# Calculated values: distance to the site's neighbours, substitution energy and change in volume per atom of point defects in crystals that contain zirconium

This table covers 8 point defects in crystals that contain zirconium. For each it gives distance to the site's neighbours, substitution energy and change in volume per atom, as calculated with r2SCAN using the unnamed plane-wave code.

\begin{tabular}{lrrrrr}
\hline
crystal & crystal structure & defect & mean distance to neighbours (Å) & substitution energy (eV) & change in volume (\%) \\
\hline
Zr5Ge3 & P6\_3/mcm & Si-doped, cell of 32 atoms & 2.9433 & 0.0 & -0.237 \\
ZrAl3 & I4/mmm & Ta-doped, cell of 32 atoms & 2.8630 & 1.1 & -1.306 \\
Zr2HfTiSi4 & Pm & Nb-doped, cell of 32 atoms & 2.7198 & 0.2 & 0.050 \\
Zr3Co2Ni2Si5 & Pmm2 & Fe-doped, cell of 24 atoms & 2.5203 & 0.7 & 0.107 \\
ZrSiC2 & P6\_3mc & La-doped, cell of 32 atoms & 2.3559 & 3.0 & 2.118 \\
ZrHf2C2 & R-3m & Nb-doped, cell of 35 atoms & 2.3315 & 0.4 & -1.009 \\
ZrO2 & P4\_2/nmc & Ca-doped, cell of 48 atoms & 2.2856 & 7.2 & 1.101 \\
ZrSeF2 & P4/mmm & Ti-doped, cell of 32 atoms & 1.9911 & 1.4 & -2.107 \\
\hline
\end{tabular}

The substitution energy is highest for Ca-doped ZrO2 (7.2 eV) and lowest for Si-doped Zr5Ge3 (0.0 eV). In general, the higher the substitution energy, the smaller the distance to the site's neighbours. One exception is Ta-doped ZrAl3 against Nb-doped ZrHf2C2. Ta-doped ZrAl3 has the higher substitution energy (1.1 eV against 0.4 eV), but its distance to the site's neighbours is larger: 2.8630 Å against 2.3315 Å.

The defects carry no charge. Atoms are exchanged with the pure elements in the energies given.